**Calculated band gaps of crystals that contain sulfur**

Using PW91 calculations run in Quantum ESPRESSO, the band gaps were determined for 11 crystals that contain sulfur. The results are shown below. Before these calculations, the structures were relaxed with a different method, PBE. Of the quantities in the table, the mean atomic mass is the one that follows from the formula rather than from a calculation.

| crystal | mean atomic mass (u) | band gap (eV) |
|---|---|---|
| ZnS (zinc blende) | 48.72 | 1.97 |
| ZnS (wurtzite) | 48.72 | 2.03 |
| Pd4Te5S3 (R3) | 96.66 | 0.00 |
| GaCuS2 (R3m) | 49.35 | 0.16 |
| Al2CuAgSe2S2 (P1) | 55.93 | 1.16 |
| PdS2 (Pa-3) | 56.85 | 0.00 |
| Pd4Te3S5 (R3) | 80.73 | 0.00 |
| AlAgSeS (Cc) | 61.47 | 1.42 |
| Mg5TeSe2S2 (I-4m2) | 47.12 | 1.81 |
| YTaS2 (R-3m) | 83.49 | 0.00 |
| GaCuS2 (I-42d) | 49.35 | 0.63 |

Sorting the crystals by mean atomic mass reveals a general tendency for the band gap to be smaller where the mean atomic mass is higher. The trend does not hold for every pair. For AlAgSeS the mean atomic mass is 61.47 u, higher than the 49.35 u of GaCuS2 (R3m), but the band gap of AlAgSeS is 1.42 eV, which is larger than the 0.16 eV found for GaCuS2 (R3m).

Separating the table into the 3 crystals that contain palladium and the rest gives mean values of the band gap of 0.00 eV and 1.15 eV respectively. Comparing ZnS (wurtzite) with GaCuS2 (R3m) is instructive here: their mean atomic mass differs only slightly, 48.72 u against 49.35 u, while their band gap is clearly different, 2.03 eV against 0.16 eV.